Below are 10 crystals that contain magnesium. For each, the table gives elastic constant C44 and volume per atom, calculated with MACE-MPA-0 in MACE.

| crystal | C44 (GPa) | volume per atom (Å³) |
|---|---|---|
| Mg5ZnO6 (P4/mmm) | 123.0 | 9.746 |
| Mg2HfSiO6 (R3) | 71.6 | 10.265 |
| BaMgPt6O8 (Pm-3) | 61.2 | 12.680 |
| MgHfIn2O6 (P-6m2) | 50.8 | 13.085 |
| MgSeO (R3) | 24.5 | 15.290 |
| Mg4As2S (P4/mmm) | 25.1 | 22.223 |
| Mg2CdAs2 (P-4m2) | 23.2 | 22.227 |
| Mg2Zn3CdSe6 (P3m1) | 16.5 | 25.930 |
| Mg2Zn2CdSe5 (R3m) | 15.8 | 26.379 |
| BaMgGa (P4/nmm) | 16.6 | 31.663 |

Mg5ZnO6 has the highest elastic constant C44 in the table, at 123.0 GPa. Mg2Zn2CdSe5 has the lowest elastic constant C44, at 15.8 GPa. There is a tendency here. Crystals with a larger volume per atom mostly show a lower elastic constant C44. One exception is Mg4As2S compared with MgSeO. The volume per atom of Mg4As2S is larger (22.223 Å³ against 15.290 Å³). Its elastic constant C44, 25.1 GPa, is still higher than the 24.5 GPa of MgSeO.

Keep in mind one limit. These calculations cannot tell whether every crystal here can be made. Some of them exist only on paper.